# Lithium interstitials in crystals that contain nitrogen: maximum gap near the Fermi level, defect formation energy and maximum shift of a host atom

For each of 11 lithium interstitials in crystals that contain nitrogen, the table gives maximum gap near the Fermi level, defect formation energy and maximum shift of a host atom. Values are results of PBEsol calculations carried out with VASP 6.6.1.

```
crystal          crystal structure                                                                       defect  max. gap near the Fermi level (eV)  defect formation energy (eV)  max. shift of a host atom (Å)
Si2Ge3SnN8                    Imm2                                            Li interstitial, cell of 29 atoms                                1.92                         2.748                            0.3
Si2SnN4                         Cc                                            Li interstitial, cell of 29 atoms                                1.47                         1.292                            1.1
Ge3Sn3N8                       P-6                                            Li interstitial, cell of 29 atoms                                0.50                        -0.498                            0.2
Ba2ZnN2                     I4/mmm                                            Li interstitial, cell of 26 atoms                                0.44                         0.500                            0.3
InAlN2                        P3m1                                            Li interstitial, cell of 37 atoms                                0.93                         0.996                            0.1
Sc2GaN3                      P-3m1  Li interstitial, −0.5% biaxial strain in the (0001) plane, cell of 25 atoms                                0.74                         2.279                            0.2
Sc3Al3GaIn4BN12                 P3                                            Li interstitial, cell of 25 atoms                                1.03                         0.933                            0.2
Si3Ge3N8                       P-6                                            Li interstitial, cell of 29 atoms                                2.96                         1.237                            0.2
BN                        wurtzite  Li interstitial, +1.5% biaxial strain in the (0001) plane, cell of 37 atoms                                4.72                         6.988                            0.1
GaAlN2                       P-4m2                                            Li interstitial, cell of 33 atoms                                2.78                         2.143                            0.1
Ge2SiN4                         Cc                                            Li interstitial, cell of 29 atoms                                2.46                         2.804                            0.2
```

A higher defect formation energy mostly goes with a larger maximum gap near the Fermi level in this set. The Li interstitial in Si2Ge3SnN8 and the Li interstitial in Si3Ge3N8 do not follow this tendency. The Li interstitial in Si2Ge3SnN8 has the higher defect formation energy (2.748 eV against 1.237 eV), but its maximum gap near the Fermi level (1.92 eV) is smaller than that of the Li interstitial in Si3Ge3N8 (2.96 eV). The highest defect formation energy in the table belongs to the Li interstitial in BN (6.988 eV), the lowest to the Li interstitial in Ge3Sn3N8 (-0.498 eV). Energies are for neutral defects, with the pure elements as the source and sink of exchanged atoms.